### Calculated density and band gap for crystals of space group C2 that contain silicon

The table lists density and band gap for 7 crystals of space group C2 that contain silicon, calculated with PBE in the unnamed plane-wave code. Volumes from PBE tend to be slightly larger than measured ones, which makes the densities slightly too low.

```
crystal	density (g/cm³)	band gap (eV)
TaSi2	8.95	0.00
SiGe	3.89	0.00
Si3Sn4	5.17	0.00
Si2GeO6	3.04	4.56
Hf2SiO6	4.24	4.61
HfSi2O6	3.75	5.03
ZrSi3O8	2.30	5.19
```

In most cases, the band gap decreases as the density increases. The trend does not hold for Hf2SiO6 and SiGe. With 4.24 g/cm³ against 3.89 g/cm³, the density of Hf2SiO6 is higher, while its band gap, 4.61 eV against 0.00 eV, is larger. The mean band gap is 4.85 eV for the 4 crystals that contain oxygen and 0.00 eV for the remainder.